The values in this table come from PET-MAD-S 1.6 calculations in UPET 0.3.1 and cover the elastic constant C11, volume per atom and isotopically pure lattice thermal conductivity at 300 K of 7 crystals that contain phosphorus.

| crystal | C11 (GPa) | volume per atom (Å³) | lattice thermal conductivity at 300 K, single isotopes (W/(m K)) |
|---|---|---|---|
| Sr2PBr (R-3m) | 66.9 | 31.8 | 1.72 |
| In3SbAsP (P3m1) | 87.9 | 29.5 | 11.69 |
| Ca3PCl3 (Pm-3m) | 98.2 | 26.3 | 4.38 |
| GaIn2As2P (I-4m2) | 107.3 | 25.6 | 22.50 |
| GaIn5P6 (P3m1) | 111.9 | 24.8 | 38.48 |
| Ga3SbAsP (P3m1) | 116.0 | 23.9 | 21.61 |
| GaB3P4 (P-43m) | 255.8 | 13.6 | 116.81 |

Sorting the crystals by volume per atom gives exactly the reverse of the order by elastic constant C11, with no exception. Sr2PBr marks the lower end of the elastic constant C11 values with 66.9 GPa, and GaB3P4 the upper end with 255.8 GPa. For the 4 crystals that contain gallium, the mean elastic constant C11 comes to 147.8 GPa. The remaining crystals average 84.3 GPa. Some of the crystals here exist only on paper, and calculations like these do not tell which of them can be made.